# Calculated defect formation energy, outward shift of the neighbours and maximum shift of a host atom of point defects in crystals that contain aluminium

We report the defect formation energy, outward shift of the neighbours and maximum shift of a host atom of 10 point defects in crystals that contain aluminium. Every value results from a calculation with PET-OMat-S in UPET.

| crystal | crystal structure | defect | defect formation energy (eV) | mean outward shift of neighbours (Å) | max. shift of a host atom (Å) |
|---|---|---|---|---|---|
| Ti3Al8Mo | Amm2 | Ti vacancy (site 3 of 3), cell of 35 atoms | 1.46 | -0.040 | 0.1 |
| Sc2AlN3 | P-3m1 | Al vacancy, cell of 23 atoms | 7.76 | 0.118 | 0.1 |
| AlGaIn2N4 | Pm | Al-on-Ga antisite, cell of 32 atoms | -1.87 | -0.058 | 0.1 |
| Al2InN3 | P3m1 | N vacancy (site 3 of 6), cell of 35 atoms | 0.20 | -0.118 | 0.2 |
| MnAlAu2 | Heusler | Au vacancy, cell of 31 atoms | 0.89 | -0.041 | 0.1 |
| Al2PtIr | P4/mmm | Al vacancy, cell of 31 atoms | 1.79 | -0.017 | 0.1 |
| Al2Ga4SbP5 | Cm | Ga vacancy (site 2 of 4), cell of 23 atoms | 3.68 | -0.103 | 0.2 |
| Ti2AlC | P6_3/mmc | Ti vacancy, cell of 31 atoms | 5.10 | 0.081 | 0.1 |
| Y2AlGa2InN6 | P1 | Y vacancy (site 1 of 2), cell of 35 atoms | 8.50 | 0.198 | 0.3 |
| AlGa2N3 | Imm2 | Al vacancy, cell of 29 atoms | 9.19 | 0.230 | 0.3 |

The outward shift of the neighbours and the defect formation energy follow a common trend: where the outward shift of the neighbours is larger, the defect formation energy is usually higher too. The Ti vacancy in Ti3Al8Mo and the Ga vacancy in Al2Ga4SbP5 illustrate a departure: the outward shift of the neighbours is -0.040 Å for the Ti vacancy in Ti3Al8Mo and -0.103 Å for the Ga vacancy in Al2Ga4SbP5, but the defect formation energy of the Ti vacancy in Ti3Al8Mo (1.46 eV) is lower than that of the Ga vacancy in Al2Ga4SbP5 (3.68 eV). The table spans outward shift of the neighbours values between -0.118 Å, for the N vacancy in Al2InN3, and 0.230 Å, for the Al vacancy in AlGa2N3. We treat the defects as neutral and take the pure elements as the source and sink of the exchanged atoms.